**Elastic constant C12, elastic constant C11, density and formation energy of crystals that contain cobalt**

Here are elastic constant C12, elastic constant C11, density and formation energy for 19 crystals that contain cobalt. Every value was calculated with PET-OMat-S, using UPET 0.3.1.

| crystal | C12 (GPa) | C11 (GPa) | density (g/cm³) | formation energy (eV/atom) |
|---|---|---|---|---|
| TiTa2Co8W (P3m1) | 138 | 374.3 | 11.9 | −0.1846 |
| Ta2NbCo8Mo (P3m1) | 136 | 368.7 | 11.3 | −0.1434 |
| Mn2Co5Pt3 (P3m1) | 99 | 327.3 | 13.0 | 0.0891 |
| Fe2Co3Ni2 (I4mm) | 59 | 311.9 | 8.7 | 0.0092 |
| V2CoNiSi2 (R3m) | 120 | 308.5 | 5.7 | −0.4738 |
| Co7Pd3 (P3m1) | 137 | 301.3 | 9.8 | 0.0726 |
| Co8NiMo (P3m1) | 167 | 299.8 | 9.1 | 0.0841 |
| CaFeCoP2 (I-4m2) | 67 | 244.8 | 5.0 | −0.8675 |
| CoCu8 (I4/mmm) | 76 | 235.1 | 9.0 | 0.0729 |
| Mn2FeCo (Heusler) | 104 | 233.5 | 8.3 | 0.0269 |
| Fe2Co2NiPd (P3m1) | 62 | 222.0 | 9.2 | 0.0623 |
| Al3CoPtRh (P4mm) | 160 | 203.1 | 9.1 | −0.8617 |
| Co2Ni (I4/mcm) | 221 | 200.2 | 8.5 | 0.2346 |
| Ti5Al10Co (P4mm) | 77 | 180.7 | 3.8 | −0.4089 |
| TiCoCuPd (P4mm) | 183 | 178.2 | 8.6 | −0.3239 |
| Al3CoCu (I4mm) | 81 | 173.8 | 5.1 | −0.2908 |
| CoCu4AgSn2 (R3m) | 100 | 164.0 | 9.1 | 0.1006 |
| Co2Pt2SnSb (R3m) | 112 | 136.8 | 10.9 | −0.0258 |
| Co5AuSn6 (P-3m1) | 65 | 121.1 | 9.1 | −0.0631 |

Density and elastic constant C12 show no clear relation here. Of all entries, Co2Ni shows the highest elastic constant C12, 221 GPa, and Fe2Co3Ni2 the lowest, 59 GPa. Take CoCu8 and Al3CoPtRh: almost equal in density, at 9.0 g/cm³ and 9.1 g/cm³, but clearly apart in elastic constant C12, at 76 GPa and 160 GPa.